### Computed values of maximum zone-centre phonon frequency without LO shift and formation energy for crystals of space group Pm

The following table contains maximum zone-centre phonon frequency without LO shift and formation energy for 12 crystals of space group Pm. The values were calculated with UPET 0.3.1 at the PET-OMat-S+D3(BJ) level. The column of mean atomic masses is taken from the formulas and does not stem from the calculations.

| crystal | max. phonon at Γ, no LO shift (cm⁻¹) | formation energy (eV/atom) | mean atomic mass (u) |
|---|---|---|---|
| Al2InBP4 | 650.2 | −0.2785 | 37.94 |
| GeSn2N4 | 812.7 | 0.0746 | 52.30 |
| AlGa2BAs4 | 586.6 | −0.1296 | 59.62 |
| TiSn3Se5S3 | 315.2 | −0.5961 | 74.59 |
| Zn4Te2SeS | 292.6 | −0.5227 | 78.47 |
| Al3Ga5Sb6As2 | 346.9 | −0.1169 | 81.87 |
| Mo2TeSe2S | 429.1 | −0.6480 | 84.92 |
| NbBiSe2S2 | 387.3 | −0.5792 | 87.32 |
| Cd4Te2SeS | 258.1 | −0.4553 | 101.98 |
| As3PTe6 | 258.7 | 0.0126 | 102.13 |
| InBi2SbTe6 | 154.2 | −0.2064 | 142.01 |
| Hg4Te2SeS | 242.1 | −0.1061 | 146.07 |

The mean atomic mass is mostly lower where the maximum zone-centre phonon frequency without LO shift is higher. Against this trend, the mean atomic mass of Mo2TeSe2S (84.92 u) is higher than that of TiSn3Se5S3 (74.59 u), even though the maximum zone-centre phonon frequency without LO shift of Mo2TeSe2S (429.1 cm⁻¹) is higher than that of TiSn3Se5S3 (315.2 cm⁻¹). In the series Zn4Te2SeS 292.6 cm⁻¹, Cd4Te2SeS 258.1 cm⁻¹, Hg4Te2SeS 242.1 cm⁻¹, a single element is replaced by the next one down its group, and the maximum zone-centre phonon frequency without LO shift falls at each step.